Calculated maximum zone-centre phonon frequency without LO shift, density and minimum optical phonon frequency for crystals that contain zinc

The table lists 12 crystals that contain zinc. For each, it gives the maximum zone-centre phonon frequency without LO shift, density and minimum optical phonon frequency. All values were calculated with PBEsol in the unnamed plane-wave code.

```
crystal            max. phonon at Γ, no LO shift (cm⁻¹)  density (g/cm³)  min. optical phonon at Γ (cm⁻¹)
Zn5Te2Se3 (R3m)                                     235              5.5                             31.4
ZnBeTe2 (I-42d)                                     478              5.5                             66.0
ScZnNi (Cmcm)                                       249              6.3                            116.8
Mg2Zn3CdO6 (Cm)                                     577              5.0                             59.7
ZnGaCuIr (I-4m2)                                    214             12.3                             91.0
ZnAl4 (Ccce)                                        323              3.3                            -36.6
Zn2Hg2SeS3 (P3m1)                                   320              6.4                             22.3
HfZn2SiO6 (R3)                                      789              7.2                             61.1
Zn2TeSe (P2)                                        227              6.2                             43.7
MgZn4CdO6 (Cm)                                      569              5.5                             54.5
ZnIn2SnO6 (R3)                                      609              7.0                            109.9
Cu2ZnSnSe4 (I-4)                                    222              5.7                             58.9
```

HfZn2SiO6 has the highest maximum zone-centre phonon frequency without LO shift in the table, at 789 cm⁻¹. ZnGaCuIr has the lowest, at 214 cm⁻¹. Compare the minimum optical phonon frequency with the maximum zone-centre phonon frequency without LO shift. No clear pattern appears.

The table lists frequencies as negative numbers in some rows. By convention, a negative value marks an imaginary frequency. So the structure is not stable in this form.